The table below lists the calculated mean nearest-neighbour distance and surface energy of 7 films with (110) faces, obtained with PET-MAD-S 1.6 in UPET.

| crystal | crystal structure | film | mean nearest-neighbour distance (Å) | surface energy (J/m²) |
|---|---|---|---|---|
| TiSiGe(110) | F222 | 6.4 Å | 2.47 | 1.62 |
| Cu2AgPt(110) | Pmm2 | 8.8 Å | 2.59 | 1.33 |
| BaS(110) | rock salt | 11.4 Å | 3.11 | 0.77 |
| Li2MgTl(110) | Heusler | 9.4 Å | 2.94 | 0.64 |
| BeSe(110) | zinc blende | 9.1 Å | 2.19 | 0.55 |
| Li2CdGe(110) | Heusler | 9.0 Å | 2.76 | 0.52 |
| ZrSnSe4(110) | Imma | 8.2 Å | 2.58 | 0.38 |

The highest surface energy in the table belongs to TiSiGe(110) (1.62 J/m²), and the lowest to ZrSnSe4(110) (0.38 J/m²). No obvious connection between the mean nearest-neighbour distance and the surface energy emerges from these values. A close match in mean nearest-neighbour distance does not guarantee a similar surface energy. For Cu2AgPt(110) and ZrSnSe4(110), the mean nearest-neighbour distance is 2.59 Å and 2.58 Å, while the surface energy is 1.33 J/m² and 0.38 J/m².